Calculated change in volume per atom, distance to the site's neighbours and substitution energy of 16 point defects in crystals that contain oxygen are given below. Method: PBEsol. Program: unnamed code.

| crystal | crystal structure | defect | change in volume (%) | mean distance to neighbours (Å) | substitution energy (eV) |
|---|---|---|---|---|---|
| PbO2 | Pa-3 | Ga-doped, cell of 24 atoms | -3.281 | 2.0427 | -0.3 |
| IrO2 | Pa-3 | Ga-doped, cell of 24 atoms | -0.434 | 2.0021 | -2.2 |
| CaV2O5 | Pmmn | Fe-doped, cell of 32 atoms | -0.251 | 1.7655 | 2.9 |
| SrHfO3 | I4/mcm | Zr-doped, cell of 40 atoms | 0.176 | 2.0813 | 0.2 |
| ZrO2 | P2_1/c | Sn-doped, cell of 24 atoms | 0.235 | 2.1515 | 5.8 |
| SrRuTeO6 | P312 | N-doped, cell of 27 atoms | 0.727 | 1.9531 | 3.0 |
| GeSn3O8 | C2/m | In-doped, cell of 48 atoms | 0.769 | 2.1298 | 2.2 |
| MgZnSi2O6 | R3 | V-doped, cell of 40 atoms | 1.532 | 1.9112 | 1.7 |
| Mg3ZnO4 | R-3m | H-doped, cell of 32 atoms | 1.748 | 2.1858 | 6.2 |
| MgZn6CdO8 | Cm | P-doped, cell of 32 atoms | 3.111 | 2.3496 | 4.5 |
| RuO3 | P6_322 | S-doped, cell of 24 atoms | 3.893 | 1.9718 | 0.7 |
| BaWO4 | I4_1/a | S-doped, cell of 24 atoms | 4.440 | 2.1902 | 3.1 |
| Ca2Ga2O5 | Ima2 | S-doped, cell of 36 atoms | 4.542 | 2.2570 | 3.8 |
| GeO2 | Pbcn | In-doped, cell of 24 atoms | 4.993 | 2.1012 | 2.7 |
| ZrSiO4 | I4_1/a | As-doped, cell of 24 atoms | 7.279 | 2.2430 | 9.0 |
| PbTiO3 | P4mm | Sr-doped, cell of 40 atoms | 9.177 | 2.3688 | 5.4 |

In most cases, the higher the substitution energy, the larger the distance to the site's neighbours. Against the tendency: substitution energy 2.9 eV for Fe-doped CaV2O5 and -0.3 eV for Ga-doped PbO2, distance to the site's neighbours 1.7655 Å and 2.0427 Å. The distance to the site's neighbours of Fe-doped CaV2O5 is thus smaller despite its higher substitution energy. Sr-doped PbTiO3 has the largest distance to the site's neighbours in the table (2.3688 Å), Fe-doped CaV2O5 the smallest (1.7655 Å). The energies given are for neutral defects, with the pure elements as the source and sink of exchanged atoms.